The density and volume per atom of 13 crystals that contain gold were computed with PET-OMAD-S in UPET. The table collects the results.

<table>
<tr><th>crystal</th><th>density (g/cm³)</th><th>volume per atom (Å³)</th></tr>
<tr><td>AuPt3 (Cmmm)</td><td>21.02</td><td>15.4</td></tr>
<tr><td>Zn2Au (I4/mmm)</td><td>12.18</td><td>14.9</td></tr>
<tr><td>Nb3Au2TeS6 (P-62m)</td><td>7.37</td><td>18.6</td></tr>
<tr><td>Au3BrCl2 (I4/mmm)</td><td>9.76</td><td>21.0</td></tr>
<tr><td>AuPt (CsCl type)</td><td>20.33</td><td>16.0</td></tr>
<tr><td>CdAuSb (half-Heusler)</td><td>10.18</td><td>23.5</td></tr>
<tr><td>AgAu (P4/nmm)</td><td>15.10</td><td>16.8</td></tr>
<tr><td>ScAuSe2 (P3m1)</td><td>6.63</td><td>25.0</td></tr>
<tr><td>In7Au4Pd (P-43m)</td><td>10.50</td><td>22.4</td></tr>
<tr><td>Cu6AuPt (Fm-3m)</td><td>12.82</td><td>12.5</td></tr>
<tr><td>HfInAu2 (Heusler)</td><td>15.25</td><td>18.7</td></tr>
<tr><td>In2Ag2Au (Aea2)</td><td>10.37</td><td>20.6</td></tr>
<tr><td>InAgAu (half-Heusler)</td><td>10.73</td><td>21.7</td></tr>
</table>

In general, a higher density goes with a smaller volume per atom, with some exceptions. In7Au4Pd and Nb3Au2TeS6 go against this tendency. The density of In7Au4Pd is higher (10.50 g/cm³ against 7.37 g/cm³), yet its volume per atom is larger (22.4 Å³ against 18.6 Å³). Density is the mean atomic mass divided by the volume per atom. For In7Au4Pd, the mean atomic mass of 142 u is above the 83 u of Nb3Au2TeS6. This more than offsets its larger volume per atom, so In7Au4Pd is the denser crystal. A second deviation occurs for AuPt and Cu6AuPt. Although the density of AuPt is higher (20.33 g/cm³ against 12.82 g/cm³), its volume per atom is larger (16.0 Å³ against 12.5 Å³). AuPt is denser than Cu6AuPt despite its larger volume per atom, because its atoms are heavier on average, at 196 u against 97 u. For the 3 crystals that contain platinum, the mean volume per atom is 14.6 Å³, against 20.3 Å³ for the rest.